Here we have 11 crystals of space group Pmmm. For each one the table gives the density of states near the Fermi level and Fermi velocity. These are calculated values, from LDA runs in FLEUR MaX-R8.1. Before these calculations, each structure was relaxed with r2SCAN.

| crystal | DOS within 0.2 eV of the Fermi level (states/eV per atom) | mean Fermi velocity (×10⁵ m/s) |
|---|---|---|
| InNiCuPd | 0.31 | 4.86 |
| CuAgPdSn | 0.38 | 8.59 |
| NiCuPdSn | 0.45 | 5.74 |
| TiPtSi2 | 0.56 | 4.55 |
| ZrMoSiGe | 0.58 | 5.31 |
| TaNbW2 | 0.70 | 6.71 |
| NiCuPdSb | 0.71 | 4.38 |
| Fe2NiPt | 0.73 | 3.59 |
| Co2NiPt | 1.18 | 2.79 |
| NiPtIr2 | 1.32 | 2.96 |
| NiPtRu2 | 1.46 | 2.89 |

Start with the extremes. CuAgPdSn has the highest Fermi velocity in the table, at 8.59 ×10⁵ m/s. Co2NiPt has the lowest, at 2.79 ×10⁵ m/s. A rough rule holds in this set. A higher Fermi velocity tends to come with a lower density of states near the Fermi level. Treat it as a tendency only.

The trend does not hold for every pair. Compare TaNbW2 with InNiCuPd. The Fermi velocity of TaNbW2 is 6.71 ×10⁵ m/s, that of InNiCuPd is 4.86 ×10⁵ m/s. But the density of states near the Fermi level of TaNbW2 is higher, at 0.70 states/eV per atom against 0.31 states/eV per atom. Now group the crystals. Take the 5 that contain platinum. Their Fermi velocity averages 3.36 ×10⁵ m/s. For the rest, the average is 5.93 ×10⁵ m/s.